### Cohesive energy and volume per atom across crystals of two elements

Here are 17 crystals of two elements with their cohesive energy and volume per atom. The values come from AFQMC calculations run in the unnamed code. The mean atomic mass is taken from the formula, not from any of the calculations.

| crystal | structure | cohesive energy (eV/atom) | volume per atom (Å³) | mean atomic mass (u) |
|---|---|---|---|---|
| Be2C | antifluorite | 5.18 | 6.758 | 10 |
| SiC | zinc blende | 6.47 | 10.359 | 20 |
| Mg2C | antifluorite | 3.41 | 13.368 | 20 |
| BeS | zinc blende | 4.57 | 14.335 | 21 |
| CaF2 | fluorite | 5.45 | 13.462 | 26 |
| SrF2 | fluorite | 5.37 | 16.159 | 42 |
| ZnS | zinc blende | 3.21 | 19.739 | 49 |
| CdF2 | fluorite | 3.43 | 12.946 | 50 |
| GaP | zinc blende | 3.76 | 20.088 | 50 |
| AlAs | zinc blende | 3.88 | 22.913 | 51 |
| BeTe | zinc blende | 3.49 | 22.296 | 68 |
| ZnSe | zinc blende | 2.87 | 22.677 | 72 |
| CdS | rock salt | 2.78 | 19.878 | 72 |
| ZnTe | zinc blende | 2.46 | 28.217 | 96 |
| PbS | rock salt | 3.76 | 25.880 | 120 |
| PbTe | rock salt | 3.26 | 33.670 | 167 |
| PbTe | zinc blende | 2.95 | 47.143 | 167 |

Crystals with a larger volume per atom mostly have a higher mean atomic mass as well, though not in every case. BeS doesn't fit that tendency. Its volume per atom is larger than that of CdF2 (14.335 Å³ against 12.946 Å³), yet its mean atomic mass is lower (21 u against 50 u). Going down the group in ZnS 19.739 Å³, ZnSe 22.677 Å³, ZnTe 28.217 Å³, the volume per atom rises with each step.